Values of elastic constant C11 and transverse speed of sound for 12 crystals that contain aluminium are given below. They were computed with UPET using PET-MAD-S 1.6+D3(BJ).

```json
[
  {"crystal": "AlGa4P5", "structure": "I-4", "C11 (GPa)": 137, "transverse speed of sound (km/s)": 3.6},
  {"crystal": "Al7Sb4P3", "structure": "R3m", "C11 (GPa)": 109, "transverse speed of sound (km/s)": 3.0},
  {"crystal": "AlTlAsP", "structure": "P3m1", "C11 (GPa)": 105, "transverse speed of sound (km/s)": 2.3},
  {"crystal": "AlGa4As5", "structure": "R3m", "C11 (GPa)": 129, "transverse speed of sound (km/s)": 2.9},
  {"crystal": "Al3Ga3WO12", "structure": "R3", "C11 (GPa)": 365, "transverse speed of sound (km/s)": 4.1},
  {"crystal": "AlBPN", "structure": "P3m1", "C11 (GPa)": 365, "transverse speed of sound (km/s)": 6.3},
  {"crystal": "AlSb", "structure": "wurtzite", "C11 (GPa)": 93, "transverse speed of sound (km/s)": 2.5},
  {"crystal": "AlIn4Sb5", "structure": "R3m", "C11 (GPa)": 80, "transverse speed of sound (km/s)": 2.0},
  {"crystal": "AlGa4Sb5", "structure": "I-4", "C11 (GPa)": 83, "transverse speed of sound (km/s)": 2.3},
  {"crystal": "AlGa2Sb3", "structure": "P3m1", "C11 (GPa)": 95, "transverse speed of sound (km/s)": 2.3},
  {"crystal": "VAlC2", "structure": "R3m", "C11 (GPa)": 293, "transverse speed of sound (km/s)": 4.3},
  {"crystal": "AlGaInAs3", "structure": "P3m1", "C11 (GPa)": 115, "transverse speed of sound (km/s)": 2.6}
]
```

Transverse speed of sound and elastic constant C11 tend to rise together across the table. The tendency does not hold for AlSb compared with AlTlAsP. Although AlSb has the higher transverse speed of sound (2.5 km/s, against 2.3 km/s for AlTlAsP), its elastic constant C11 of 93 GPa is lower than the 105 GPa of AlTlAsP. The 5 crystals that contain antimony have a mean elastic constant C11 of 92 GPa. For the others, the mean is 216 GPa.